The table below gives calculated band gaps for 8 crystals of space group Pm, obtained with PBE as implemented in CP2K. All structures were relaxed with rev-vdW-DF2 in an earlier step, and were not relaxed again for these calculations. Unlike the other columns, the mean atomic mass comes straight from the composition and involves no calculation of the crystal.

| crystal | band gap (eV) | mean atomic mass (u) |
|---|---|---|
| Ge3SnS4 | 0.958 | 58.1 |
| W3MoSe3S5 | 0.938 | 87.1 |
| Ge3SnO4 | 0.930 | 50.1 |
| Ge3SnSe4 | 0.567 | 81.6 |
| GeSnTeSe | 0.257 | 99.5 |
| ScGeSbTeSe3 | 0.000 | 86.3 |
| HfPtTe2S2 | 0.000 | 115.5 |
| NbFeTe4 | 0.000 | 109.9 |

There is a broad tendency for a larger band gap to go with a lower mean atomic mass. One counter-example is W3MoSe3S5, whose band gap of 0.938 eV is larger than the 0.567 eV of Ge3SnSe4. Even so, its mean atomic mass is higher, at 87.1 u compared with 81.6 u. The 4 crystals that contain tellurium have a mean band gap of 0.064 eV. For the remaining entries the mean is 0.848 eV.